# Maximum gap near the Fermi level and defect formation energy for a set of lithium vacancies

The table lists the maximum gap near the Fermi level and defect formation energy of 14 lithium vacancies, calculated with PBEsol in VASP 6.6.1.

| crystal | crystal structure | defect | max. gap near the Fermi level (eV) | defect formation energy (eV) |
|---|---|---|---|---|
| LiGaSiO4 | C2/m | Li vacancy, cell of 27 atoms | 3.5 | 5.20 |
| NaLiNb2O6 | R3 | Li vacancy, cell of 39 atoms | 2.9 | 4.96 |
| Li3Al2GaO6 | C2/m | Li vacancy (site 1 of 2), cell of 35 atoms | 5.1 | 4.94 |
| Li5TaO5 | C2/m | Li vacancy (site 1 of 3), cell of 32 atoms | 3.8 | 4.72 |
| Li5BrCl4 | Immm | Li vacancy (site 3 of 3), cell of 29 atoms | 5.7 | 4.40 |
| Li2MnO3 | C2/m | Li vacancy (site 2 of 3), cell of 35 atoms | 1.7 | 4.18 |
| LiO | P-62m | Li vacancy (site 1 of 2), cell of 35 atoms | 2.1 | 3.27 |
| NaLiY2Se4 | C2/m | Li vacancy, cell of 31 atoms | 1.6 | 3.08 |
| Li3N | P6/mmm | Li vacancy (2-fold site), cell of 31 atoms | 1.0 | 2.31 |
| Li14P2N6O3 | P-3 | Li vacancy (9-fold site), cell of 24 atoms | 3.8 | 2.20 |
| CaLiP | P-62m | Li vacancy, cell of 26 atoms | 1.3 | 2.17 |
| Li4CdP2 | R-3m | Li vacancy (6-fold site), cell of 27 atoms | 0.6 | 2.04 |
| BaLi3GaTe4 | P-43m | Li vacancy, cell of 35 atoms | 0.8 | 1.04 |
| Li3Sb | P6_3/mmc | Li vacancy (9-fold site), +2.4% biaxial strain in the (0001) plane, cell of 23 atoms | 0.4 | 0.86 |

As a tendency, a larger maximum gap near the Fermi level goes with a higher defect formation energy. A few crystals may depart from it. Not every pair follows the tendency. The Li vacancy in Li5BrCl4 has the larger maximum gap near the Fermi level (5.7 eV, compared with 3.5 eV for the Li vacancy in LiGaSiO4), yet its defect formation energy is lower (4.40 eV, compared with 5.20 eV). The Li vacancy in Li14P2N6O3 and the Li vacancy in Li2MnO3 also go against the tendency. The maximum gap near the Fermi level of the Li vacancy in Li14P2N6O3 is larger, 3.8 eV compared with 1.7 eV, but its defect formation energy is lower, with 2.20 eV against 4.18 eV for the Li vacancy in Li2MnO3. The 7 crystals that contain oxygen have a mean maximum gap near the Fermi level of 3.3 eV. For the others, the mean is 1.6 eV. All defects are taken as neutral. Their energies refer to atoms exchanged with the pure elements.